**Crystals that contain hafnium compared by effective electron mass and band gap**

None of the values below were measured. The effective electron mass and band gap of these 7 crystals that contain hafnium were calculated with WC in GPAW. The structures themselves come from an earlier relaxation with PBEsol.

```
crystal,structure,electron mass (mₑ),band gap (eV)
Zr2HfO6,C2,0.996,4.761
HfSiGePbO8,Imm2,0.222,0.765
MgHfZnSnO6,R3,0.330,3.091
HfTiSn2O8,C2/m,0.511,2.016
HfO2,P2_1/c,1.266,3.938
HfWO5,Pmc2_1,1.645,0.639
CaHf2PbO6,P4/mmm,0.630,3.169
```

In this table, effective electron mass and band gap show no clear relation to each other.

A word of caution: calculations like these do not show that each crystal can be made, and some have never existed outside of paper.